## Basal-plane Drude plasma energy and basal-plane product of resistivity and mean free path of crystals of space group P-4m2: calculated values

Scope: 6 crystals of space group P-4m2. Quantities: basal-plane Drude plasma energy and basal-plane product of resistivity and mean free path. Method: r2SCAN, run in VASP. Mean atomic mass is derived from the formula, not from the calculations.

\begin{tabular}{lrrr}
\hline
crystal & mean atomic mass (u) & basal-plane Drude plasma energy (eV) & basal-plane product of resistivity and mean free path (×10⁻¹⁶ Ω m²) \\
\hline
WSiC2 & 58.99 & 5.963 & 7.110 \\
MoSiC2 & 37.01 & 5.613 & 7.474 \\
VWC2 & 64.70 & 4.876 & 9.440 \\
NbSiC2 & 36.25 & 4.943 & 8.886 \\
WGeC2 & 70.12 & 6.214 & 7.817 \\
TaSiC2 & 58.26 & 5.026 & 9.511 \\
\hline
\end{tabular}

Most crystals with a higher basal-plane Drude plasma energy show a smaller basal-plane product of resistivity and mean free path. One exception is WGeC2 against WSiC2: WGeC2 has the higher basal-plane Drude plasma energy (6.214 eV against 5.963 eV), yet its basal-plane product of resistivity and mean free path is larger (7.817 ×10⁻¹⁶ Ω m² against 7.110 ×10⁻¹⁶ Ω m²). The extremes of basal-plane product of resistivity and mean free path are 9.511 ×10⁻¹⁶ Ω m² for TaSiC2 and 7.110 ×10⁻¹⁶ Ω m² for WSiC2.